Unnamed-code calculations with r2SCAN+D3(BJ)-ATM gave the band gap and effective electron mass of the 8 crystals of space group I-4 tabulated below.

| crystal | band gap (eV) | electron mass (mₑ) |
|---|---|---|
| SrCdSn2P4 | 0.53 | 0.099 |
| Ag2AsPN4 | 1.70 | 0.308 |
| AlGaAg2S4 | 2.08 | 0.217 |
| MgCdSn2P4 | 1.38 | 0.126 |
| Zn2SiGeP4 | 1.38 | 0.510 |
| MgAg2GeSe4 | 1.02 | 0.138 |
| In5As4P | 0.33 | 0.023 |
| CaCdSn2P4 | 1.17 | 0.142 |

The band gap mostly follows the effective electron mass, being larger in crystals whose effective electron mass is larger. Zn2SiGeP4 is an exception: its effective electron mass is larger than that of AlGaAg2S4 (0.510 mₑ against 0.217 mₑ), yet its band gap is smaller (1.38 eV against 2.08 eV). The effective electron mass ranges from 0.023 mₑ for In5As4P to 0.510 mₑ for Zn2SiGeP4. The effective electron mass does not follow the group in one direction (MgCdSn2P4 0.126 mₑ, CaCdSn2P4 0.142 mₑ, SrCdSn2P4 0.099 mₑ).